Using GPAW at the PBEsol level, we calculated the maximum gap near the Fermi level and maximum shift of a host atom of 13 point defects in crystals that contain rubidium. The values are listed below.

| crystal | crystal structure | defect | max. gap near the Fermi level (eV) | max. shift of a host atom (Å) |
|---|---|---|---|---|
| RbKAl2F8 | Cmmm | F vacancy (site 3 of 3), cell of 23 atoms | 4.898 | 0.1 |
| Rb2Te | antifluorite | Te vacancy, cell of 23 atoms | 1.336 | 0.1 |
| RbKTiCl6 | F-43m | Rb interstitial, cell of 37 atoms | 2.237 | 1.5 |
| RbF | rock salt | H interstitial, cell of 33 atoms | 2.792 | 0.1 |
| RbMgHBr2 | Pmmm | H interstitial, cell of 31 atoms | 3.277 | 0.4 |
| RbH | I4/mmm | Rb interstitial, −2% biaxial strain in the (001) plane, cell of 33 atoms | 2.637 | 0.7 |
| RbKMg2F6 | P4/mmm | K-on-Mg antisite, cell of 30 atoms | 7.380 | 0.3 |
| CsRb3H4 | Pm-3m | Cs interstitial, cell of 33 atoms | 2.213 | 2.6 |
| RbNbSe3 | Amm2 | Nb vacancy, cell of 29 atoms | 0.377 | 1.9 |
| CsRbPdCl6 | F-43m | Cl vacancy, cell of 35 atoms | 0.392 | 0.2 |
| Rb4MoS4 | P-43m | F interstitial, cell of 37 atoms | 1.779 | 0.1 |
| Rb2Li2SeS | P2_1/m | S vacancy, cell of 23 atoms | 1.723 | 0.1 |
| CsRbGe2Br6 | Pm | Ge vacancy (site 2 of 2), cell of 29 atoms | 1.649 | 1.8 |

The maximum gap near the Fermi level and the maximum shift of a host atom do not appear to be related in any clear way for these crystals. Although the maximum gap near the Fermi level of the Rb interstitial in RbKTiCl6 (2.237 eV) is almost equal to that of the Cs interstitial in CsRb3H4 (2.213 eV), their maximum shifts of a host atom differ clearly, at 1.5 Å and 2.6 Å.